Table of maximum zone-centre phonon frequency without LO shift, minimum optical phonon frequency and density, calculated with MACE-MPA-0 in MACE, covering 12 crystals that contain ruthenium. Mean atomic mass comes straight from the formula, not from the calculations.

| crystal | max. phonon at Γ, no LO shift (cm⁻¹) | min. optical phonon at Γ (cm⁻¹) | density (g/cm³) | mean atomic mass (u) |
|---|---|---|---|---|
| HfTi2RuO8 (Pm) | 729.43 | −160 | 6.144 | 41.94 |
| Sr2ZrRuO6 (P4/mmm) | 713.47 | −79 | 5.584 | 46.35 |
| BaCaRu2O6 (Imm2) | 569.56 | −82 | 6.227 | 47.55 |
| CoPdRu2Si8 (P4mm) | 365.91 | 78 | 5.566 | 49.35 |
| BaRu2PbO6 (I-42m) | 538.60 | −59 | 8.123 | 64.27 |
| PdRuSiGe (P4mm) | 313.73 | −32 | 8.843 | 77.05 |
| SrHfRu2Si2 (P4mm) | 322.19 | 69 | 7.170 | 87.40 |
| La2AlRuSe6 (P4/mmm) | 322.30 | −123 | 6.150 | 87.97 |
| TiAgRhRu (F-43m) | 194.23 | 126 | 9.775 | 89.93 |
| TiAlIrRu (P4mm) | 367.32 | 130 | 10.759 | 92.03 |
| CoRu2Sn (Heusler) | 194.53 | 125 | 10.789 | 94.95 |
| ZrTaNbRu3 (P4mm) | 188.87 | 56 | 11.053 | 111.38 |

- Of all entries, ZrTaNbRu3 shows the highest density (11.053 g/cm³) and CoPdRu2Si8 the lowest (5.566 g/cm³).
- Where the density is higher, the mean atomic mass tends to be higher as well.
- BaRu2PbO6 goes against this: its density is higher than that of La2AlRuSe6 (8.123 g/cm³ against 6.150 g/cm³), yet its mean atomic mass of 64.27 u is lower than the 87.97 u of La2AlRuSe6.
- Volume per atom: 23.8 Å³ for La2AlRuSe6, 13.1 Å³ for BaRu2PbO6. The extra room taken by each atom in La2AlRuSe6 outweighs their greater mass, which makes it the less dense crystal.
- HfTi2RuO8 and La2AlRuSe6 have nearly the same density (6.144 g/cm³ and 6.150 g/cm³) but clearly different mean atomic masses (41.94 u and 87.97 u).
- Mean density: 6.519 g/cm³ for the 4 crystals that contain oxygen, 8.763 g/cm³ for the rest.

The table gives imaginary frequencies as negative numbers. A structure with such a mode is not stable in this form.